### Table of density of states near the Fermi level and work function for films that contain carbon

Below are 15 films that contain carbon. The density of states near the Fermi level and work function in the table come from PBE calculations run in CP2K 2026.2. These runs start from structures that had already been relaxed with PBEsol.

| crystal | crystal structure | film | DOS within 0.2 eV of the Fermi level (states/eV per atom) | work function (eV) |
|---|---|---|---|---|
| Zr2Hf2CN3(11-20) | R3m | 8.1 Å | 0.414 | 3.07 |
| TiMoC(11-20) | P3m1 | 4.5 Å | 0.816 | 3.46 |
| Hf4Al2CN(11-20) | P-3m1 | 4.8 Å | 0.648 | 3.61 |
| Nb4C3(11-20) | R-3m | 6.2 Å | 0.632 | 3.62 |
| Ta2C(10-10) | CdI2 type | 10.7 Å | 0.669 | 3.66 |
| Hf2TiMoC4(010) | C2/m | 6.3 Å | 0.396 | 3.66 |
| TiNbC2(11-20) | R-3m | 9.3 Å | 0.361 | 3.85 |
| TaNbC2(11-20) | P-6m2 | 4.5 Å | 0.580 | 3.97 |
| Hf4TiC5(100) | C2/m | 4.6 Å | 0.777 | 4.06 |
| TaNb2C3(10-10) | P-3m1 | 5.4 Å | 0.356 | 4.07 |
| V2SiC(11-20) | R-3m | 8.6 Å | 0.756 | 4.10 |
| Hf2CO(10-10) | R-3m | 5.6 Å | 0.455 | 4.11 |
| Ta2CS(11-20) | R-3m | 8.1 Å | 0.474 | 4.15 |
| WC(001) | Cmcm | 5.9 Å | 0.501 | 4.31 |
| GeSn2C(10-10) | P6_3mc | 10.1 Å | 0.504 | 4.61 |

TaNb2C3(10-10) sits at the low end with a density of states near the Fermi level of 0.356 states/eV per atom, and TiMoC(11-20) at the high end with 0.816 states/eV per atom. I could not find a consistent link between the density of states near the Fermi level and the work function in these data.